## Table of band gap, bulk modulus and volume per atom for crystals that contain indium

I used GPAW 26.7.0 with PBEsol+D3 to calculate the band gap, bulk modulus and volume per atom of 6 crystals that contain indium. The table collects the results.

```
crystal,structure,band gap (eV),bulk modulus (GPa),volume per atom (Å³)
GaIn3P4,P-43m,0.87,74.6,23.63
Ga3InP4,P-43m,1.23,84.5,21.38
GaInP2,P-4m2,0.99,79.4,22.49
In2BiAs,P-4m2,0.00,48.1,31.89
InN,wurtzite,0.00,141.8,15.21
InN,zinc blende,0.00,141.0,15.24
```

Of the crystals listed, InN (wurtzite) has the highest bulk modulus (141.8 GPa) and In2BiAs the lowest bulk modulus (48.1 GPa). In this table the bulk modulus falls wherever the volume per atom rises, with no exception.

Band gaps calculated with PBEsol+D3 are usually smaller than measured ones.